### Crystals of three elements: density and mean nearest-neighbour distance

The density and mean nearest-neighbour distance given here for 9 crystals of three elements are computed values. They come from SevenNet-l3i5 calculations carried out with SevenNet 0.13.0. The mean atomic mass in the table comes from the formula alone. No calculation was needed for it.

| crystal | mean atomic mass (u) | density (g/cm³) | mean nearest-neighbour distance (Å) |
|---|---|---|---|
| Ti3AlN (Pm-3m) | 37 | 4.4 | 2.24 |
| Ti3WC4 (R-3m) | 47 | 7.6 | 2.17 |
| Ga2Cd4O7 (P6_3/mmc) | 54 | 6.2 | 2.12 |
| KBiF4 (Cmmm) | 54 | 4.2 | 2.33 |
| La3TiO6 (P-62m) | 56 | 4.5 | 2.13 |
| Al3GaSe6 (R-3) | 62 | 4.7 | 2.56 |
| MgCo6Ge6 (P6/mmm) | 63 | 7.9 | 2.45 |
| Ni5GeAs (P4/mmm) | 63 | 8.5 | 2.40 |
| WMoSi4 (P2_1/m) | 65 | 7.9 | 2.60 |

Sorting by mean atomic mass roughly sorts the crystals by mean nearest-neighbour distance as well. Where the mean atomic mass is higher, the mean nearest-neighbour distance is usually larger. Compare Ga2Cd4O7 with Ti3AlN. The mean atomic mass is 54 u for Ga2Cd4O7 and 37 u for Ti3AlN. The mean nearest-neighbour distance, however, is 2.12 Å for Ga2Cd4O7 and 2.24 Å for Ti3AlN, so that of Ga2Cd4O7 is smaller. The mean nearest-neighbour distance of WMoSi4 is the largest in this set, at 2.60 Å. At the other end, Ga2Cd4O7 has a mean nearest-neighbour distance of 2.12 Å.